# Calculated minimum direct gaps of crystals of three elements

The table lists the minimum direct gaps of 7 crystals of three elements, which we calculate with r2SCAN in VASP. A relaxation with PBEsol precedes these calculations and fixes the structures. Unlike the other columns, the mean atomic mass results from the formula alone.

| crystal | structure | mean atomic mass (u) | minimum direct gap (eV) |
|---|---|---|---|
| HfSi5N8 | Pm | 31 | 3.543 |
| Cs2NiF6 | Fm-3m | 49 | 2.481 |
| Cs2TeI6 | Fm-3m | 128 | 1.803 |
| Ga3AsP2 | P3m1 | 58 | 1.716 |
| LiNbO3 | P4/mbm | 30 | 2.433 |
| HfTiO4 | Pmmm | 48 | 2.314 |
| La2Hf2O7 | Fd-3m | 68 | 4.972 |

The largest value of the minimum direct gap belongs to La2Hf2O7 (4.972 eV) and the smallest to Ga3AsP2 (1.716 eV). For these crystals, knowing the minimum direct gap tells us little about the mean atomic mass. Grouping the 3 crystals that contain hafnium gives a mean minimum direct gap of 3.610 eV. Outside this group the mean is 2.108 eV.